The 11 crystals that contain indium in the table were treated with r2SCAN+D3(BJ) in GPAW, and their band gap and effective electron mass are given as calculated. Structural relaxation preceded these calculations and used PBE+D3(BJ). The mean atomic mass is independent of the calculations, being determined by the formula.

```
crystal             band gap (eV)  mean atomic mass (u)  electron mass (mₑ)
LiInO2 (P4/nmm)               1.7                  38.4               0.446
AlInPCl (R3m)                 0.7                  52.1               0.367
Ga3InS4 (P3m1)                1.7                  56.5               0.544
GaInS2 (Pm)                   1.4                  62.2               0.228
Ga6In2Se5S3 (P3m1)            1.2                  71.2               0.170
AlGaIn4Se3S3 (Cm)             1.7                  74.1               0.314
Ga2In4Se3S3 (Cm)              1.5                  77.7               0.253
GaInSe2 (C2/m)                1.0                  85.6               0.208
GaInSe2 (Pm)                  0.9                  85.6               0.125
InSbI3Cl3 (P3)                2.3                  90.5               0.732
GaIn3Se4 (Pm)                 0.7                  91.3               0.111
```

Ordered by effective electron mass, the crystals fall roughly into the same order of band gap. Compared with Ga6In2Se5S3, AlInPCl has a larger effective electron mass (0.367 mₑ against 0.170 mₑ) but a smaller band gap (0.7 eV against 1.2 eV), contrary to the trend.

Among these crystals, the effective electron mass is largest for InSbI3Cl3 (0.732 mₑ) and smallest for GaIn3Se4 (0.111 mₑ). A mean effective electron mass of 0.244 mₑ is found for the 8 crystals that contain gallium, compared with 0.515 mₑ for all others.